We calculated density of states near the Fermi level, work function and surface energy for 14 films that contain niobium with PBE, using VASP, and put the results in the table below.

```json
[
  {"crystal": "TaNbC2(010)", "crystal structure": "C2/m", "film": "4.7 Å", "DOS within 0.2 eV of the Fermi level (states/eV per atom)": 0.593, "work function (eV)": 4.1, "surface energy (J/m²)": 3.3},
  {"crystal": "NbB(001)", "crystal structure": "Cmcm", "film": "9.5 Å", "DOS within 0.2 eV of the Fermi level (states/eV per atom)": 0.308, "work function (eV)": 3.4, "surface energy (J/m²)": 3.2},
  {"crystal": "Nb3B2(100)", "crystal structure": "P4/mbm", "film": "9.3 Å", "DOS within 0.2 eV of the Fermi level (states/eV per atom)": 0.547, "work function (eV)": 3.9, "surface energy (J/m²)": 3.1},
  {"crystal": "Nb2Mo3(100)", "crystal structure": "C2/m", "film": "19.6 Å", "DOS within 0.2 eV of the Fermi level (states/eV per atom)": 0.652, "work function (eV)": 4.0, "surface energy (J/m²)": 2.9},
  {"crystal": "Nb2BP(11-20)", "crystal structure": "P6_3/mmc", "film": "8.4 Å", "DOS within 0.2 eV of the Fermi level (states/eV per atom)": 0.593, "work function (eV)": 4.1, "surface energy (J/m²)": 2.8},
  {"crystal": "Nb6C5(110)", "crystal structure": "C2/m", "film": "4.5 Å", "DOS within 0.2 eV of the Fermi level (states/eV per atom)": 0.724, "work function (eV)": 3.4, "surface energy (J/m²)": 2.8},
  {"crystal": "HfNbN2(11-20)", "crystal structure": "P-6m2", "film": "6.1 Å", "DOS within 0.2 eV of the Fermi level (states/eV per atom)": 0.492, "work function (eV)": 3.9, "surface energy (J/m²)": 2.3},
  {"crystal": "TiNbAl6(010)", "crystal structure": "C2/m", "film": "9.6 Å", "DOS within 0.2 eV of the Fermi level (states/eV per atom)": 0.616, "work function (eV)": 4.3, "surface energy (J/m²)": 1.9},
  {"crystal": "NbAl2Ni(100)", "crystal structure": "I-4m2", "film": "7.6 Å", "DOS within 0.2 eV of the Fermi level (states/eV per atom)": 0.909, "work function (eV)": 4.0, "surface energy (J/m²)": 1.8},
  {"crystal": "Ta2NbSiC2(110)", "crystal structure": "I4mm", "film": "4.4 Å", "DOS within 0.2 eV of the Fermi level (states/eV per atom)": 0.564, "work function (eV)": 4.3, "surface energy (J/m²)": 1.8},
  {"crystal": "Hf2Nb3(010)", "crystal structure": "Fmmm", "film": "7.4 Å", "DOS within 0.2 eV of the Fermi level (states/eV per atom)": 1.539, "work function (eV)": 4.4, "surface energy (J/m²)": 1.7},
  {"crystal": "Nb5CN4(001)", "crystal structure": "I4/m", "film": "6.6 Å", "DOS within 0.2 eV of the Fermi level (states/eV per atom)": 0.636, "work function (eV)": 3.2, "surface energy (J/m²)": 1.4},
  {"crystal": "TaNbVC3(010)", "crystal structure": "Imm2", "film": "8.8 Å", "DOS within 0.2 eV of the Fermi level (states/eV per atom)": 0.461, "work function (eV)": 3.8, "surface energy (J/m²)": 1.3},
  {"crystal": "HfTa2NbO8(010)", "crystal structure": "Imm2", "film": "10.5 Å", "DOS within 0.2 eV of the Fermi level (states/eV per atom)": 0.394, "work function (eV)": 3.3, "surface energy (J/m²)": 0.8}
]
```

The highest surface energy in the table belongs to TaNbC2(010), at 3.3 J/m², and the lowest to HfTa2NbO8(010), at 0.8 J/m². There's no obvious trend connecting surface energy with work function in these data. The 3 crystals that contain boron have a mean surface energy of 3.0 J/m², the rest 2.0 J/m².